Table of band gap and mean nearest-neighbour distance for films that contain rubidium

For 11 films that contain rubidium, the band gap and mean nearest-neighbour distance were calculated with PBEsol, using GPAW 26.7.0, and are given below.

```
crystal             crystal structure                    film  band gap (eV)  mean nearest-neighbour distance (Å)
RbCl(001)                   rock salt                  19.6 Å           4.81                               3.2540
RbKCl2(11-20)                    R-3m                   9.0 Å           4.37                               3.0650
Cs5Rb2Y7(10-10)                     –  8 Å, Rb at the surface           0.00                               3.4892
CsRbSiI5Br(010)                  Imm2                  11.9 Å           0.33                               2.8648
RbBSe3(001)                    P2_1/c                   5.9 Å           1.62                               2.2737
RbZnBr3(10-10)               P6_3/mmc                  12.7 Å           3.19                               2.7749
CsRb3CuIrC4(11-20)               P3m1                   5.5 Å           0.47                               2.0885
Rb2K3Cl5(010)                    C2/m                   5.3 Å           4.30                               3.1554
RbLaS2(11-20)                    R-3m                   8.5 Å           2.52                               2.8748
Rb2LiRhCl6(10-10)               P-3m1                   6.0 Å           1.67                               2.5381
RbLi4La(11-20)                 P6/mmm                   7.8 Å           0.00                               3.1888
```

A mean band gap of 3.79 eV was found for the 4 crystals that contain chlorine, compared with 1.16 eV for the remaining ones. In this set of crystals, the band gap gave no clear indication of the mean nearest-neighbour distance.